### Crystals of space group Pmc2_1 that contain nickel: formation energy and density of states near the Fermi level

We calculate the formation energy and density of states near the Fermi level of 6 crystals of space group Pmc2_1 that contain nickel. We use PBEsol and run the calculations in GPAW. The table below shows the results. The formula fixes the mean atomic mass. The calculations do not produce it.

```
crystal,formation energy (eV/atom),mean atomic mass (u),DOS within 0.2 eV of the Fermi level (states/eV per atom)
CoNiGe2,-0.35,65.72,0.352
FeNiB2,-0.40,34.04,0.332
NiPdSn2,-0.41,100.63,0.272
Al2CoNi,-0.47,42.90,0.653
CoNiSi2,-0.61,43.45,0.323
NiPtSi2,-0.65,77.49,0.231
```

Crystals with a higher mean atomic mass mostly have a lower density of states near the Fermi level. FeNiB2 has a mean atomic mass of 34.04 u and a density of states near the Fermi level of 0.332 states/eV per atom. CoNiGe2 has a higher mean atomic mass, 65.72 u. Its density of states near the Fermi level, 0.352 states/eV per atom, is nonetheless higher. This pair goes against the trend. The mean density of states near the Fermi level is 0.443 states/eV per atom for the 3 crystals that contain cobalt and 0.278 states/eV per atom for all others.